This table gives calculated values of the substitution energy, change in volume per atom and distance to the site's neighbours for 7 germanium-doped crystals. The calculations used PBEsol and were carried out in GPAW.

| crystal | crystal structure | defect | substitution energy (eV) | change in volume (%) | mean distance to neighbours (Å) |
|---|---|---|---|---|---|
| AlB2Sb2As | P3m1 | Ge-doped, cell of 24 atoms | 1.1 | -0.2 | 2.05 |
| GaAlAs2 | P2/m | Ge-doped, cell of 32 atoms | 0.9 | 0.0 | 2.46 |
| TaGa3 | I4/mmm | Ge-doped, cell of 36 atoms | 0.8 | 0.2 | 2.82 |
| AlCuTe2 | I-42d | Ge-doped, cell of 32 atoms | 1.4 | 0.7 | 2.74 |
| Al5GaSb2As4 | Cm | Ge-doped, cell of 24 atoms | 1.4 | 1.0 | 2.56 |
| WC | Immm | Ge-doped, −1.5% biaxial strain in the (110) plane, cell of 32 atoms | 3.7 | 3.5 | 2.44 |
| AlBN2 | P3m1 | Ge-doped, cell of 36 atoms | 2.5 | 4.1 | 1.86 |

- Among the crystals in the table, Ge-doped AlBN2 has the largest change in volume per atom, at 4.1 %, and Ge-doped AlB2Sb2As has the smallest change in volume per atom, at -0.2 %.
- In general, the substitution energy tends to be higher where the change in volume per atom is larger.
- Ge-doped TaGa3 and Ge-doped AlB2Sb2As do not follow the tendency. The change in volume per atom is 0.2 % for Ge-doped TaGa3 and -0.2 % for Ge-doped AlB2Sb2As, so larger for Ge-doped TaGa3, while the substitution energy of Ge-doped TaGa3 (0.8 eV) is lower than that of Ge-doped AlB2Sb2As (1.1 eV).
- The 3 crystals that contain arsenic have a mean change in volume per atom of 0.3 %, while the remaining crystals have a mean of 2.1 %.

The defects are neutral, and their energies correspond to the exchange of atoms with the elements in their pure form.